I ran PBEsol calculations in the unnamed code for 10 point defects in crystals that contain nitrogen, and the table gives the distance to the site's neighbours and change in volume per atom that came out of them.

| crystal | crystal structure | defect | mean distance to neighbours (Å) | change in volume (%) |
|---|---|---|---|---|
| Zr3NbN4 | Cmmm | S-doped, cell of 32 atoms | 2.4535 | 3.02 |
| Y3InN4 | I4/mmm | Pb-doped, cell of 32 atoms | 2.5074 | 1.39 |
| HfN | rock salt | 3.7% Mn | 2.2738 | -0.31 |
| TaNbN2 | Cm | Mo-doped, cell of 32 atoms | 2.2054 | -0.47 |
| TaNb5N6 | Cm | Bi-doped, cell of 36 atoms | 2.4033 | 2.58 |
| Y3Sc4N7 | C2/m | Ca-doped, cell of 42 atoms | 2.4084 | 1.17 |
| ScInN2 | C2/m | O-doped, cell of 32 atoms | 2.3267 | 0.12 |
| Zr3Hf2NbN6 | P3m1 | 16.7% Ta | 2.2197 | -1.04 |
| AlN | zinc blende | Li-doped, cell of 54 atoms | 2.0520 | 0.60 |
| Ga2In2As3N | Pm | 12.5% Sn | 2.6166 | 1.66 |

I find the largest distance to the site's neighbours for Ga2In2As3N with 12.5% Sn, 2.6166 Å, and the smallest for Li-doped AlN, 2.0520 Å. As a tendency, the distance to the site's neighbours and the change in volume per atom rise together in this table. Pb-doped Y3InN4 and Bi-doped TaNb5N6 go against this: with 2.5074 Å against 2.4033 Å, Pb-doped Y3InN4 has the larger distance to the site's neighbours, while its change in volume per atom (1.39 %) is smaller than that of Bi-doped TaNb5N6 (2.58 %). A further exception is HfN with 3.7% Mn. Its distance to the site's neighbours is larger than that of Li-doped AlN (2.2738 Å against 2.0520 Å), yet its change in volume per atom is smaller (-0.31 % against 0.60 %). If I take the 3 crystals that contain indium, their distances to the site's neighbours average 2.4836 Å. For the rest of the table the average is 2.2880 Å.